### Calculated band gap and effective electron mass for crystals that contain zirconium

Below are the band gap and effective electron mass of 9 crystals that contain zirconium. Each value was computed with PBE in Quantum ESPRESSO. The structures used here come from an earlier relaxation with PBEsol.

```
crystal     structure  band gap (eV)  electron mass (mₑ)
Zr3HfS8         P-4m2           0.83               0.177
ZrSiC2         P6_3mc           0.86               0.472
BaZrS3           Pnma           0.99               0.284
ZrPbBi2O6         R32           1.07               2.816
Zr2AuIrSn2        R3m           1.17               0.616
BaZrCl2O2        P4mm           1.88               0.753
ZrSO            P2_13           2.45               0.958
ZrHf4SnO12       I222           3.95               0.858
ZrHfSiGeO8        I-4           4.38               1.625
```

As a rule, a larger band gap goes with a larger effective electron mass, though not in every case. ZrHf4SnO12 and ZrPbBi2O6 run against this tendency. Although the band gap of ZrHf4SnO12 is larger, 3.95 eV as against 1.07 eV, its effective electron mass (0.858 mₑ) is smaller than that of ZrPbBi2O6 (2.816 mₑ). The mean effective electron mass is 1.402 mₑ for the 5 crystals that contain oxygen and 0.387 mₑ for all others.